This table gives the formation energy, Young's modulus and Debye temperature of 9 crystals that contain aluminium. The values come from PET-OMAD-S+D3(BJ) calculations run in UPET.

```
crystal        structure  formation energy (eV/atom)  Young's modulus (GPa)  elastic Debye temperature (K)
Mg2AlAgS4          I-42m                     -1.1553                  52.05                         301.91
Al5In3As4P4           P1                     -0.3108                  85.71                         331.49
Al2In5SbAs6         Imm2                     -0.1503                  66.54                         242.72
ScAl3In4N8            Pm                     -0.7593                 160.48                         467.74
AlInBiP               Pm                      0.0095                  52.25                         203.12
Al4As3P             Amm2                     -0.3923                  96.04                         389.12
Sc2AlGa2N5           R3m                     -1.2689                 381.64                         816.10
AlGaIn4N6           P3m1                     -0.3386                 157.78                         422.93
Al3Ga2In5As10         Pm                     -0.2082                  75.13                         269.07
```

A higher formation energy tends to go with a lower Debye temperature. The rule does not hold for every pair. AlGaIn4N6 and Mg2AlAgS4 go against this tendency. AlGaIn4N6 has the higher formation energy of the two (-0.3386 eV/atom against -1.1553 eV/atom). Yet its Debye temperature is higher (422.93 K against 301.91 K). The mean formation energy is -0.2929 eV/atom for the 6 crystals that contain indium. It is -0.9388 eV/atom for the remaining crystals. Among these crystals, the formation energy is highest for AlInBiP (0.0095 eV/atom). It is lowest for Sc2AlGa2N5 (-1.2689 eV/atom).